# Data on mean nearest-neighbour distance and maximum zone-centre phonon frequency without LO shift for crystals that contain aluminium

This table contains calculated mean nearest-neighbour distance and maximum zone-centre phonon frequency without LO shift for 8 crystals that contain aluminium. Method: PET-OMat-S+D3(BJ). Program: UPET 0.3.1.

```
crystal     structure  mean nearest-neighbour distance (Å)  max. phonon at Γ, no LO shift (cm⁻¹)
AlB5PN5            Cm                               1.5210                                  1411
Al3In2AsP4        R3m                               2.3971                                   465
Al2SeS          P-6m2                               2.3849                                   471
AlGaInSb3          Cm                               2.6877                                   321
Al4Sb3P         P-43m                               2.5092                                   371
LaAlS3          I-4m2                               2.5082                                   411
Al2AsP          P-4m2                               2.3921                                   422
AlInP2            R3m                               2.4009                                   424
```

The highest maximum zone-centre phonon frequency without LO shift in the table belongs to AlB5PN5 (1411 cm⁻¹), the lowest maximum zone-centre phonon frequency without LO shift to AlGaInSb3 (321 cm⁻¹). The table shows a tendency for the mean nearest-neighbour distance to be smaller in crystals whose maximum zone-centre phonon frequency without LO shift is higher. An exception is Al3In2AsP4: its maximum zone-centre phonon frequency without LO shift is higher than that of Al2AsP (465 cm⁻¹ against 422 cm⁻¹), but its mean nearest-neighbour distance is larger (2.3971 Å against 2.3921 Å).

The calculations say nothing about whether all of these crystals can be prepared. Some are purely hypothetical.